Entries: 16 crystals of space group R-3m. For each, formation energy, volume per atom and basal-plane lattice thermal conductivity at 300 K as calculated with PET-OMat-S (UPET 0.3.1).

```
crystal    formation energy (eV/atom)  volume per atom (Å³)  basal-plane lattice thermal conductivity at 300 K (W/(m K))
MgSiN2                         -0.947                 8.595                                                        43.36
B6As                           -0.142                 9.306                                                       114.81
ScAl2GaN4                      -1.081                 9.546                                                         9.90
MgGeN2                         -0.384                 9.706                                                        17.94
ScGaN2                         -0.970                10.671                                                         8.52
MgSnN2                         -0.313                11.552                                                        13.72
BP                             -0.333                11.790                                                       377.02
Y2ScAlN4                       -1.555                12.335                                                         5.00
Y2ScInN4                       -1.298                13.480                                                         8.14
LiScS2                         -1.783                18.003                                                         5.23
KYS2                           -1.912                26.186                                                         5.14
Ca2PI                          -1.469                30.039                                                         2.75
K4BeP2                         -0.393                32.708                                                         1.09
K4BeAs2                        -0.417                35.140                                                         1.00
Ba2PBr                         -1.636                38.424                                                         1.92
Ba2PI                          -1.496                41.445                                                         1.49
```

The highest basal-plane lattice thermal conductivity at 300 K belongs to BP (377.02 W/(m K)) and the lowest to K4BeAs2 (1.00 W/(m K)). Where the basal-plane lattice thermal conductivity at 300 K is higher, the volume per atom is mostly smaller. Exception: BP has the higher basal-plane lattice thermal conductivity at 300 K (377.02 W/(m K) vs 9.90 W/(m K) for ScAl2GaN4), but its volume per atom is larger (11.790 Å³ vs 9.546 Å³). MgSiN2 43.36 W/(m K), MgGeN2 17.94 W/(m K), MgSnN2 13.72 W/(m K). Basal-plane lattice thermal conductivity at 300 K decreases with each step down the group.